For 8 crystals that contain nickel we calculated degree of spin polarisation near the Fermi level and volume per atom with LDA, using Quantum ESPRESSO, and collected the results in the table.

```
crystal      structure  degree of spin polarisation (%)  volume per atom (Å³)
Fe4CoNiPd2         R3m                             71.1                  11.8
Fe2Ni2Pd3Ir       Pmmm                             28.3                  12.5
Mn2FeNi3          Cmmm                             10.4                  10.1
CoNi7            Fm-3m                             79.8                  10.0
NiPd           WC type                             81.2                  12.4
MnAl2Ni         P4/mmm                             32.1                  11.7
NiPt2         fluorite                             16.0                  14.8
CoNi2Cu           Cmmm                             70.5                  10.2
```

For the degree of spin polarisation near the Fermi level, the two ends of the table are Mn2FeNi3 at 10.4 % and NiPd at 81.2 %. For these crystals, the degree of spin polarisation near the Fermi level and the volume per atom show no evident connection. Of the crystals in the table, 3 contain cobalt. Their mean degree of spin polarisation near the Fermi level is 73.8 %, and that of the others is 33.6 %. CoNi7 and NiPd have nearly the same degree of spin polarisation near the Fermi level (79.8 % and 81.2 %) but clearly different volumes per atom: 10.0 Å³ and 12.4 Å³.